**Calculated maximum atomic spin moment and band gap on the k-point mesh of crystals that contain caesium**

For this exercise I calculated the maximum atomic spin moment and band gap on the k-point mesh of 9 crystals that contain caesium with PBE+U, running VASP, and collected the results in the table below. Gaps under 0.1 eV are given as zero. I did not calculate the mean atomic mass. It comes directly from the chemical formula.

```json
[
  {"crystal": "Cs5KFe2O5 (Cm)", "max. spin moment of an atom (μB)": 3.66, "gap on the k-point mesh (eV)": 1.8, "mean atomic mass (u)": 69},
  {"crystal": "Cs4SrFe3F12 (R-3m)", "max. spin moment of an atom (μB)": 3.78, "gap on the k-point mesh (eV)": 3.4, "mean atomic mass (u)": 51},
  {"crystal": "CsMnAgF6 (Imma)", "max. spin moment of an atom (μB)": 3.60, "gap on the k-point mesh (eV)": 0.0, "mean atomic mass (u)": 46},
  {"crystal": "Cs2Co2Si2O7 (Pnn2)", "max. spin moment of an atom (μB)": 2.66, "gap on the k-point mesh (eV)": 2.7, "mean atomic mass (u)": 42},
  {"crystal": "Cs2Cr2P2O7 (Imm2)", "max. spin moment of an atom (μB)": 2.97, "gap on the k-point mesh (eV)": 1.1, "mean atomic mass (u)": 42},
  {"crystal": "CsGaFeF6 (Imma)", "max. spin moment of an atom (μB)": 3.78, "gap on the k-point mesh (eV)": 2.9, "mean atomic mass (u)": 41},
  {"crystal": "Cs2FeP2O7 (Cc)", "max. spin moment of an atom (μB)": 3.74, "gap on the k-point mesh (eV)": 3.8, "mean atomic mass (u)": 41},
  {"crystal": "Cs2Li4Fe2O5 (P2_1/c)", "max. spin moment of an atom (μB)": 3.63, "gap on the k-point mesh (eV)": 2.4, "mean atomic mass (u)": 37},
  {"crystal": "CsTi3VO9 (Pmn2_1)", "max. spin moment of an atom (μB)": 0.00, "gap on the k-point mesh (eV)": 1.6, "mean atomic mass (u)": 34}
]
```

I split the table into the 5 crystals that contain iron and the remaining ones. Their mean maximum atomic spin moments are 3.72 μB and 2.31 μB. On the whole, maximum atomic spin moment rises with band gap on the k-point mesh in this table, though not in every case. Compare Cs2Co2Si2O7 with Cs5KFe2O5: with band gap on the k-point mesh values of 2.7 eV and 1.8 eV, the band gap on the k-point mesh of Cs2Co2Si2O7 is larger. Its maximum atomic spin moment, however, is smaller, at 2.66 μB against 3.66 μB.